Table of work function and density of states near the Fermi level for films with (001) faces

Here are 9 films with (001) faces with their work function and density of states near the Fermi level. The values were calculated with BLYP, using Quantum ESPRESSO. For the crystal structures, a relaxation with another method, PBE, was done first.

\begin{tabular}{lrrrr}
\hline
crystal & crystal structure & film & work function (eV) & DOS within 0.2 eV of the Fermi level (states/eV per atom) \\
\hline
TiSi(001) & Pnma & 10.0 Å & 3.75 & 0.9 \\
LaSe(001) & – & 9 Å, La at the surface & 2.08 & 0.5 \\
LaLu2Se3(001) & – & 9 Å, Lu at the surface & 2.84 & 0.5 \\
VO2(001) & P4\_2/mnm & 7.1 Å & 4.71 & 0.5 \\
Ti2Ta3C5(001) & – & 11 Å, Ti at the surface & 3.66 & 0.4 \\
TiTa2C3(001) & Immm & 9.4 Å & 3.85 & 0.4 \\
TaC(001) & – & 11 Å, Ta at the surface & 3.34 & 0.4 \\
Ta3Nb2C5(001) & – & 11 Å, Nb at the surface & 3.32 & 0.3 \\
Zr2Ta3C5(001) & – & 11 Å, Zr at the surface & 2.72 & 0.3 \\
\hline
\end{tabular}

Of the crystals in the table, VO2(001) has the largest work function (4.71 eV) and LaSe(001) the smallest work function (2.08 eV). In this table the work function and the density of states near the Fermi level show no clear relation to each other.